Using the unnamed code with HSE06, we obtained the density of states near the Fermi level and volume per atom of 6 crystals that contain sulfur, listed in the table below.

| crystal | structure | DOS within 0.2 eV of the Fermi level (states/eV per atom) | volume per atom (Å³) |
|---|---|---|---|
| Cu3AsSe3S | R3m | 0.136 | 20.8 |
| HfS | NiAs type | 0.276 | 16.8 |
| TeS3 | R-3c | 0.348 | 20.7 |
| Pt4GeS5 | R-3m | 0.400 | 16.0 |
| VS2 | rutile | 0.491 | 16.9 |
| NbS | WC type | 0.513 | 15.3 |

At the top of the density of states near the Fermi level range stands NbS with 0.513 states/eV per atom. At the bottom stands Cu3AsSe3S with 0.136 states/eV per atom. The volume per atom and the density of states near the Fermi level tend to move in opposite directions. Where the volume per atom is larger, the density of states near the Fermi level is mostly lower. An exception appears between TeS3 (volume per atom 20.7 Å³, density of states near the Fermi level 0.348 states/eV per atom) and HfS (volume per atom 16.8 Å³, density of states near the Fermi level 0.276 states/eV per atom). The volume per atom is larger for TeS3, but its density of states near the Fermi level is higher. A similar volume per atom does not guarantee a similar density of states near the Fermi level. Cu3AsSe3S and TeS3 have volumes per atom of 20.8 Å³ and 20.7 Å³ but densities of states near the Fermi level of 0.136 states/eV per atom and 0.348 states/eV per atom.